### Sheets that contain tungsten: computed electron affinity, band gap and ionisation energy

For 6 sheets that contain tungsten, the electron affinity, band gap and ionisation energy were calculated with revTPSS using VASP 6.6.1, and the results are collected in the following table.

```
crystal       electron affinity (eV)  band gap (eV)  ionisation energy (eV)
W2MoTe4Se2                       3.6          1.318                     4.9
WMoSe4                           3.7          1.571                     5.3
WMoS4                            4.0          1.818                     5.8
W2MoSe2S4                        3.8          1.781                     5.6
WMoTe4                           3.6          1.211                     4.8
W2MoTe2Se2S2                     3.6          1.539                     5.1
```

Of all the entries, WMoS4 reaches the largest band gap and WMoTe4 the smallest band gap, at 1.818 eV and 1.211 eV respectively. Sorted by ionisation energy, the crystals stand in exactly the same order as when sorted by band gap, without exception. A mean band gap of 1.356 eV is found for the 3 crystals that contain tellurium, compared with 1.723 eV for the others.